In this exercise we look at 12 crystals that contain oxygen. Their minimum direct gaps were calculated with PBE+D3(BJ), using CP2K, and are listed in the table. Structures were not relaxed with the method used here but earlier, with PBEsol. Mean atomic masses come straight from the formula, not from the calculations.

| crystal | structure | mean atomic mass (u) | minimum direct gap (eV) |
|---|---|---|---|
| Mg2SiGeO6 | R3 | 24.5 | 4.748 |
| MgO | rock salt | 20.2 | 4.617 |
| Mg3ZnO4 | P4/mmm | 25.3 | 3.604 |
| Si2SnO6 | C222 | 30.1 | 3.440 |
| LiP2HO6 | R32 | 16.6 | 3.210 |
| Mg2Sn3O8 | C2/m | 41.0 | 2.364 |
| Mg5Zn3O8 | R3m | 27.9 | 2.354 |
| KAuO2 | Cmcm | 67.0 | 1.941 |
| GeO2 | rutile | 34.9 | 1.542 |
| SiGeSn2O8 | Pm | 38.8 | 1.511 |
| Mg2GeS2O2 | Cm | 31.1 | 1.041 |
| NaCu7O4 | C2/m | 44.3 | 0.867 |

A higher mean atomic mass mostly goes with a smaller minimum direct gap in this table. Mg2Sn3O8 goes against this tendency. Its mean atomic mass is higher than that of Mg2GeS2O2 (41.0 u against 31.1 u), yet its minimum direct gap, 2.364 eV, is larger than the 1.041 eV of Mg2GeS2O2. Another case to look at is Mg2SiGeO6 compared with LiP2HO6. Although Mg2SiGeO6 has the higher mean atomic mass of the two, at 24.5 u against 16.6 u, its minimum direct gap is larger: 4.748 eV for Mg2SiGeO6, 3.210 eV for LiP2HO6. The minimum direct gap ranges from 0.867 eV for NaCu7O4 to 4.748 eV for Mg2SiGeO6.